The densities of states near the Fermi level listed here for 8 crystals of space group Pnma are calculated values. We obtained them with RPBE in GPAW. The atomic positions and cell shapes were taken from a prior relaxation with PBEsol. Unlike the other columns, the mean atomic mass does not come from the calculations but from the formula of each crystal.

```
crystal  mean atomic mass (u)  DOS within 0.2 eV of the Fermi level (states/eV per atom)
FeB                     33.33                                                        0.8
TiSi                    37.98                                                        0.3
NiSi                    43.39                                                        0.3
ZrSi                    59.65                                                        0.3
NiGe                    65.66                                                        0.3
YCu                     76.23                                                        0.7
PtSi                   111.58                                                        0.2
YPt                    141.99                                                        0.6
```

The density of states near the Fermi level ranges from 0.2 states/eV per atom for PtSi to 0.8 states/eV per atom for FeB. Within this set, there is no clear link between mean atomic mass and density of states near the Fermi level.